For 15 crystals of three elements the calculated effective electron mass and band gap are given below. The calculations used LDA and were run in CP2K. The crystal structures had been relaxed with r2SCAN+rVV10 before these calculations. The mean atomic mass is fixed by the formula and is not an output of the calculations. LDA usually gives band gaps that are smaller than those found by measurement.

| crystal | structure | electron mass (mₑ) | mean atomic mass (u) | band gap (eV) |
|---|---|---|---|---|
| ScInTe3 | Cmc2_1 | 0.44 | 108.5 | 0.37 |
| ZnPbSe2 | P-6m2 | 0.12 | 107.6 | 0.37 |
| Y2Ge2O5 | P-3m1 | 0.40 | 44.8 | 0.48 |
| Ga2Ge2O5 | P-3m1 | 0.98 | 40.5 | 0.55 |
| Sc2Ge2Te5 | P-3m1 | 0.45 | 97.0 | 0.69 |
| NiH2O2 | P-3m1 | 1.45 | 18.5 | 0.88 |
| Sc2Ge2O5 | P-3m1 | 0.61 | 35.0 | 0.94 |
| ZnSn3O4 | P4mm | 0.53 | 60.7 | 1.05 |
| Hg2MoO4 | C2/c | 0.56 | 80.2 | 1.49 |
| MnSb2F12 | P-1 | 0.71 | 35.1 | 1.57 |
| Mg3GeO4 | Cm | 0.40 | 26.2 | 2.02 |
| AlB2N3 | Cm | 0.96 | 15.1 | 2.05 |
| GaBN2 | P-62m | 0.36 | 27.1 | 2.14 |
| GaBN2 | C2/m | 0.49 | 27.1 | 2.36 |
| AlBN2 | Pmm2 | 0.51 | 16.5 | 2.76 |

On the whole, the band gap falls as the mean atomic mass rises: where the mean atomic mass is higher, the band gap is mostly smaller. Compare MnSb2F12 and NiH2O2: mean atomic mass 35.1 u and 18.5 u, band gap 1.57 eV and 0.88 eV. Here the crystal with the higher mean atomic mass has the larger band gap, against the trend. Among the 4 crystals that contain boron, the mean band gap is 2.33 eV, compared with 0.95 eV for the remaining ones.